## Elemental crystals: density, Fermi velocity and volume per atom

For 10 elemental crystals we calculated density, Fermi velocity and volume per atom with PBE, using CP2K, and collected the results in the table.

```
crystal	density (g/cm³)	mean Fermi velocity (×10⁵ m/s)	volume per atom (Å³)
W (fcc)	18.6	4.6	16.38
Ta (P6/mmm)	16.2	4.5	18.57
Pd (bcc)	11.3	4.6	15.61
Bi (hcp)	10.9	12.4	31.98
Ag (bcc)	9.8	13.9	18.22
Cd (P6/mmm)	7.9	12.8	23.74
La (bcc)	5.9	3.0	39.20
Ti (bcc)	4.6	3.0	17.24
Sr (bcc)	2.7	2.8	54.39
Ca (bcc)	1.6	3.3	42.20
```

No crystal here exceeds the volume per atom of Sr, which is 54.39 Å³, and none falls below that of Pd, which is 15.61 Å³. The volume per atom and the density tend to move in opposite directions: a larger volume per atom usually comes with a lower density.

The tendency does not hold for Bi and Ti. The volume per atom of Bi is larger, at 31.98 Å³ against 17.24 Å³, but its density is higher: 10.9 g/cm³ against 4.6 g/cm³. Although Bi has the larger volume per atom, it is the denser of the two, because its mean atomic mass is 209.0 u compared with 47.9 u for Ti.